# Calculated refractive index and band gap of crystals that contain magnesium

Listed here are 6 crystals that contain magnesium with their refractive index and band gap. I obtained every value from SG4 calculations run in VASP.

```json
[
  {"crystal": "Mg2Al3GaO8", "structure": "R-3m", "long-wavelength refractive index": 1.80, "band gap (eV)": 4.411},
  {"crystal": "Mg2AlGa3O8", "structure": "R-3m", "long-wavelength refractive index": 1.88, "band gap (eV)": 3.485},
  {"crystal": "Ca2MgO3", "structure": "P-3m1", "long-wavelength refractive index": 1.94, "band gap (eV)": 3.912},
  {"crystal": "Ba2MgO3", "structure": "P-3m1", "long-wavelength refractive index": 2.12, "band gap (eV)": 2.005},
  {"crystal": "MgGeN2", "structure": "I-42d", "long-wavelength refractive index": 2.27, "band gap (eV)": 2.581},
  {"crystal": "MgCdSeS", "structure": "Pmm2", "long-wavelength refractive index": 2.34, "band gap (eV)": 1.613}
]
```

On the whole, the refractive index falls as the band gap rises, though not for every pair. The tendency does not hold for Ca2MgO3 and Mg2AlGa3O8. Although Ca2MgO3 has the larger band gap, 3.912 eV compared with 3.485 eV, its refractive index of 1.94 is higher than the 1.88 of Mg2AlGa3O8. The refractive index is highest for MgCdSeS and lowest for Mg2Al3GaO8.